We calculated the volume per atom, density and density of states near the Fermi level for 9 crystals of space group I4/m and collected the results in the table below. The method was PBE, and the program was VASP 6.6.1. Unlike the other columns, the mean atomic mass needed no calculation. We worked it out from the formula.

| crystal | volume per atom (Å³) | density (g/cm³) | mean atomic mass (u) | DOS within 0.2 eV of the Fermi level (states/eV per atom) |
|---|---|---|---|---|
| AgW4 | 16.476 | 17.00 | 168.65 | 0.8 |
| CrAu4 | 17.382 | 16.05 | 167.98 | 0.5 |
| Ta4C5 | 12.133 | 11.92 | 87.09 | 0.4 |
| Hf5Te4 | 24.307 | 10.65 | 155.87 | 0.5 |
| Zr4HfN5 | 12.046 | 8.46 | 61.34 | 0.3 |
| Ti5Te4 | 21.656 | 6.39 | 83.30 | 0.8 |
| Sc5PN4 | 12.991 | 3.99 | 31.18 | 0.1 |
| Li4MoO4 | 10.553 | 3.28 | 20.86 | 0.3 |
| Li4NbO4 | 10.855 | 3.14 | 20.52 | 0.0 |

As a rule, a higher density of states near the Fermi level went along with a larger volume per atom in this table. The rule was a tendency, and it had exceptions. Not all crystals followed this. Compared with Hf5Te4, AgW4 had a higher density of states near the Fermi level, 0.8 states/eV per atom against 0.5 states/eV per atom, and still a smaller volume per atom, 16.476 Å³ against 24.307 Å³. Looking down the volume per atom column, we found the largest value for Hf5Te4 (24.307 Å³) and the smallest for Li4MoO4 (10.553 Å³).